**Table of maximum atomic spin moment, maximum gap near the Fermi level and change in volume per atom for point defects in crystals that contain oxygen**

Calculations with HISS in the unnamed plane-wave code gave the maximum atomic spin moment, maximum gap near the Fermi level and change in volume per atom of the 13 point defects in crystals that contain oxygen listed here.

| crystal | crystal structure | defect | max. spin moment of an atom (μB) | max. gap near the Fermi level (eV) | change in volume (%) |
|---|---|---|---|---|---|
| La2MgGeO6 | R-3 | Sb-doped, cell of 70 atoms | 0.25 | 4.929 | 2.2 |
| SiO2 | I-42d | Br-doped, cell of 24 atoms | 0.09 | 4.119 | 6.5 |
| MgAl2O4 | Cmcm | Ni-doped, cell of 70 atoms | 0.88 | 3.528 | 0.1 |
| CaSiO3 | cubic perovskite | Bi-doped, cell of 40 atoms | 0.26 | 3.443 | 8.9 |
| YAlO3 | Pnma | 4.17% P | 0.40 | 3.385 | 4.5 |
| ZrO2 | P2_1/c | 12.5% Ru | 1.33 | 3.313 | −1.0 |
| In2Si2O7 | C2/m | Ge-doped, cell of 33 atoms | 0.29 | 3.088 | −1.0 |
| GeO2 | Pbcn | Cu-doped, cell of 24 atoms | 0.56 | 2.991 | 0.3 |
| Y2O3 | Ia-3 | P-doped, cell of 40 atoms | 0.43 | 2.549 | 2.3 |
| CaTiGeO5 | C2/c | P-doped, cell of 32 atoms | 0.40 | 2.515 | 4.4 |
| ZnGeO3 | Pnma | P-doped, cell of 40 atoms | 0.39 | 2.460 | 4.6 |
| TaGaO4 | P2/c | P-doped, cell of 24 atoms | 0.19 | 1.738 | 6.4 |
| PbO2 | Pa-3 | N-doped, cell of 48 atoms | 0.87 | 0.619 | 0.4 |

The crystals with the larger change in volume per atom generally had the smaller maximum atomic spin moment. The tendency did not hold for P-doped Y2O3 and Ge-doped In2Si2O7. With a larger change in volume per atom (2.3 % against −1.0 %), P-doped Y2O3 nevertheless had the larger maximum atomic spin moment of the two (0.43 μB against 0.29 μB). The tendency did not hold for YAlO3 with 4.17% P and Sb-doped La2MgGeO6 either. Of the two, YAlO3 with 4.17% P had the larger change in volume per atom (4.5 %, against 2.2 % for Sb-doped La2MgGeO6), and yet the maximum atomic spin moment of YAlO3 with 4.17% P, 0.40 μB, was larger than the 0.25 μB of Sb-doped La2MgGeO6. A mean maximum atomic spin moment of 0.21 μB was found for the 3 crystals that contain silicon, compared with 0.57 μB for the remainder. No crystal in the table exceeded ZrO2 with 12.5% Ru in maximum atomic spin moment, which came to 1.33 μB, and none fell below Br-doped SiO2, at 0.09 μB.